# Table of band gap, electron affinity and ionisation energy for films that contain sulfur

PBEsol calculations in VASP 6.6.1 give the band gap, electron affinity and ionisation energy of the 14 films that contain sulfur listed here. Before these calculations, all structures had been relaxed with PBE.

| crystal | crystal structure | film | band gap (eV) | electron affinity (eV) | ionisation energy (eV) |
|---|---|---|---|---|---|
| Sn2Pb3S5(010) | C2/m | 8.4 Å | 1.087 | 3.48 | 4.57 |
| Pb3Te2S(10-10) | P-3m1 | 11.7 Å | 0.388 | 4.22 | 4.61 |
| MgSnPb4S6(110) | P2/m | 10.8 Å | 0.627 | 4.07 | 4.69 |
| Pb2SeS(11-20) | R-3m | 8.6 Å | 1.218 | 3.55 | 4.77 |
| KScTeS(11-20) | R3m | 4.1 Å | 2.101 | 2.98 | 5.08 |
| Pb6SeS5(10-10) | P-3m1 | 7.4 Å | 0.945 | 4.20 | 5.15 |
| CdPbTeS(11-20) | R3m | 4.3 Å | 2.111 | 3.21 | 5.32 |
| In2Te2S(010) | Cm | 8.5 Å | 1.278 | 4.21 | 5.49 |
| CdS(10-10) | P6_3mc | 7.3 Å | 1.345 | 4.54 | 5.88 |
| ZnCd2SeS2(11-20) | P3m1 | 8.3 Å | 1.611 | 4.29 | 5.90 |
| ZnCdSeS(11-20) | P3m1 | 6.1 Å | 1.970 | 4.00 | 5.97 |
| CdZnS2(11-20) | R3m | 4.0 Å | 2.372 | 3.75 | 6.12 |
| AlInS3(11-20) | R3c | 9.5 Å | 1.304 | 4.88 | 6.18 |
| ZnSO4(100) | I-4 | 10.0 Å | 4.234 | 4.09 | 8.33 |

The band gap mostly rises with the ionisation energy: a higher ionisation energy tends to mean a larger band gap. Against this tendency, AlInS3(11-20) has a higher ionisation energy than CdPbTeS(11-20) (6.18 eV against 5.32 eV) and yet a smaller band gap (1.304 eV against 2.111 eV). For the 4 crystals that contain zinc, the mean ionisation energy is 6.58 eV. For the rest it is 5.17 eV.